Crystals of the CsCl type: bulk moduli

The following table contains calculated values of the bulk moduli for 6 crystals of the CsCl type. The calculations were carried out in the unnamed plane-wave code with HSE06. Unlike the other columns, the mean atomic mass was not calculated but derived from the formula.

| crystal | mean atomic mass (u) | bulk modulus (GPa) |
|---|---|---|
| TiCo | 53 | 204 |
| RuAl | 64 | 226 |
| NiAl | 43 | 172 |
| CoAl | 43 | 204 |
| CoGa | 64 | 204 |
| CuZn | 64 | 110 |

RuAl is found to have the highest bulk modulus in the table (226 GPa), while CuZn has the lowest (110 GPa). No consistent connection is found between the mean atomic mass and the bulk modulus of the crystals listed.